Distance to the site's neighbours and change in volume per atom for a set of point defects in crystals that contain phosphorus

Please find below the distance to the site's neighbours and change in volume per atom of 8 point defects in crystals that contain phosphorus, which I calculated with r2SCAN in GPAW 26.7.0.

```
crystal	crystal structure	defect	mean distance to neighbours (Å)	change in volume (%)
AlGa2AsP2	P3m1	25% Sn	2.654	5.67
Ta2Nb2AsP3	Cm	25% Hf	2.603	1.52
Al5As4P	R3m	Cd-doped, cell of 30 atoms	2.601	1.23
AlIn3AsP3	P3m1	16.7% Si	2.589	0.91
In3AsPN	P3m1	5.56% Sn	2.529	0.68
In3As2P	Imm2	16.7% Ge	2.491	-1.36
Al3AsPN	P3m1	25% Ge	2.399	-0.37
BaPCl	Cc	25% S, −3% biaxial strain in the (001) plane	2.093	0.48
```

In the table, AlGa2AsP2 with 25% Sn has the largest distance to the site's neighbours and BaPCl with 25% S the smallest distance to the site's neighbours, with values of 2.654 Å and 2.093 Å respectively. There is a general tendency for the change in volume per atom to be larger where the distance to the site's neighbours is larger. This does not hold for In3As2P with 16.7% Ge and BaPCl with 25% S. The distance to the site's neighbours of In3As2P with 16.7% Ge is larger, at 2.491 Å against 2.093 Å, but its change in volume per atom is smaller, at -1.36 % against 0.48 %.